Below you will find 16 crystals that contain chlorine, together with their band gaps. These numbers were calculated using the unnamed plane-wave code and r2SCAN+rVV10. The mean atomic mass is included for comparison. It follows from the formula rather than from the calculations.

```
crystal            structure  band gap (eV)  mean atomic mass (u)
CsCl               rock salt            5.4                 84.18
CsCl               CsCl type            5.8                 84.18
Cs2AgAuCl6            I4/mmm            0.5                 78.34
Cs2RbCl3                R-3m            4.5                 76.27
TlMnCl3     cubic perovskite            2.1                 73.13
SrCl2                    R3m            4.8                 52.84
YCuCl4                   I-4            2.2                 49.04
ZrCl4                   P2/c            3.9                 46.60
NbCl5                   C2/m            2.5                 45.03
CuCl2                   C2/m            0.7                 44.82
CoCl2              CdI2 type            1.5                 43.28
CrCl2                   Pnnm            0.8                 40.97
ScCl                    R-3m            0.0                 40.20
CrCl3                   C2/m            2.4                 39.59
CaCl2               P4_2/mnm            5.9                 36.99
LiCl             zinc blende            6.7                 21.20
```

If you compare the band gap with the mean atomic mass, you will not find any clear pattern here. The band gap ranges from 0.0 eV for ScCl up to 6.7 eV for LiCl. Compare CsCl (CsCl type) with CaCl2. Their band gap is almost identical, at 5.8 eV and 5.9 eV, yet the mean atomic mass is 84.18 u for CsCl (CsCl type) and 36.99 u for CaCl2.